### Calculated density of states near the Fermi level and change in volume per atom, point defects in crystals that contain nitrogen

For 7 point defects in crystals that contain nitrogen I ran r2SCAN calculations in the unnamed plane-wave code. The table gives the resulting density of states near the Fermi level and change in volume per atom.

```
crystal     crystal structure                      defect  DOS within 0.4 eV of the Fermi level (states/eV per atom)  change in volume (%)
WN                    WC type                     5.56% F                                                        0.4                   2.5
TaMoN2                  P-3m1  Sn-doped, cell of 32 atoms                                                        0.4                   2.3
HfTi3C2N2                  Pm  Nb-doped, cell of 32 atoms                                                        0.3                   0.8
Zr2HfTi2N5                 Cm   O-doped, cell of 30 atoms                                                        0.4                   0.1
HfTiN2                  P-6m2   W-doped, cell of 36 atoms                                                        0.3                   0.1
TaWN2                    Pmm2  Ru-doped, cell of 24 atoms                                                        0.3                  -0.1
Zr2Hf3N5                 R-3m  Mo-doped, cell of 30 atoms                                                        0.3                  -0.6
```

A larger change in volume per atom tends to go with a higher density of states near the Fermi level, though not in every case. Compare Nb-doped HfTi3C2N2 and O-doped Zr2HfTi2N5. The change in volume per atom of Nb-doped HfTi3C2N2 is larger (0.8 % against 0.1 %), but its density of states near the Fermi level, 0.3 states/eV per atom, is lower than that of O-doped Zr2HfTi2N5, 0.4 states/eV per atom. I split the table: 4 crystals contain hafnium, with a mean change in volume per atom of 0.1 %. The rest have a mean of 1.6 %. The change in volume per atom ranges from -0.6 % for Mo-doped Zr2Hf3N5 to 2.5 % for WN with 5.56% F.